**Table of formation energy and lattice parameter a: crystals of space group R-3m that contain boron**

For 12 crystals of space group R-3m that contain boron, the following table gives the formation energy and lattice parameter a. All values were calculated with PBE, using ABINIT.

\begin{tabular}{lrr}
\hline
crystal & formation energy (eV/atom) & a (Å) \\
\hline
B6Sb & 0.03 & 6.46 \\
TaAl2B6 & -0.22 & 5.19 \\
B6P & -0.30 & 5.99 \\
Ta2AlB6 & -0.45 & 5.25 \\
Ta2MoB6 & -0.52 & 5.32 \\
Y2HfB6 & -0.69 & 5.62 \\
NbV2B6 & -0.71 & 5.26 \\
Sc2TiB6 & -0.90 & 5.38 \\
ScTi2B6 & -0.98 & 5.31 \\
Zr2TiB6 & -1.00 & 5.42 \\
ZrHf2B6 & -1.01 & 5.46 \\
ZrTi2B6 & -1.01 & 5.34 \\
\hline
\end{tabular}

In this table, lattice parameter a and formation energy show no clear relation to each other. No crystal in the table exceeds B6Sb in lattice parameter a, which reaches 6.46 Å there, and none falls below TaAl2B6, at 5.19 Å.